Recorded below are the volume per atom and density of 10 crystals of space group P-6m2. Every value was calculated with LDA using SIESTA.

| crystal | volume per atom (Å³) | density (g/cm³) |
|---|---|---|
| WMo3N4 | 9.8 | 11.23 |
| InB3N4 | 11.5 | 3.66 |
| Na2NCl | 17.5 | 2.27 |
| GaInS2 | 22.7 | 4.55 |
| TaSnSe4 | 22.3 | 7.63 |
| Ta2VN3 | 9.8 | 12.88 |
| WSnSe4 | 22.1 | 7.76 |
| Mg2TeS | 21.4 | 4.04 |
| Ti2NbMoS8 | 17.6 | 4.26 |
| NbBiTe4 | 28.3 | 7.94 |

As far as this table goes, the volume per atom does not follow the density in any clear way. For each crystal the density follows from the mean atomic mass divided by the volume per atom, the former in u and the latter in Å³. The factor 1.6605 converts this to g/cm³.

For the 3 crystals that contain sulfur, the mean density comes to 4.28 g/cm³. The remaining crystals average 7.62 g/cm³. No crystal in the table exceeds Ta2VN3 in density (12.88 g/cm³), and none falls below Na2NCl (2.27 g/cm³).